**Results for crystals that contain calcium: minimum direct gaps**

We calculated the minimum direct gaps of 10 crystals that contain calcium. The calculations used r2SCANh and were run in VASP. The crystal structures were relaxed beforehand with another method, PBEsol. The formula alone gives the mean atomic mass. No calculation was needed for it.

```
crystal             mean atomic mass (u)  minimum direct gap (eV)
CaZn2P2 (P-3m1)                     46.6                     2.08
Ca2MgO3 (Immm)                      25.4                     5.90
BaCaLi2Sb2 (P-3m1)                  72.5                     1.47
CaH2 (fluorite)                     14.0                     4.17
CaZn2As2 (P-3m1)                    64.1                     1.48
Ca2MgSe3 (Immm)                     56.9                     3.82
Ca3BiAs (Pm-3m)                     80.8                     0.83
BaCaLi2As2 (P-3m1)                  56.9                     1.75
Ca3AsP (Pm-3m)                      45.2                     1.07
Ca2MgS3 (Immm)                      33.4                     4.30
```

Crystals with a higher mean atomic mass mostly have a smaller minimum direct gap. An exception to the trend: Ca2MgSe3 has a higher mean atomic mass than Ca3AsP (56.9 u against 45.2 u), but a larger minimum direct gap (3.82 eV against 1.07 eV). The 3 crystals that contain magnesium have a mean minimum direct gap of 4.67 eV. The others have a mean of 1.84 eV.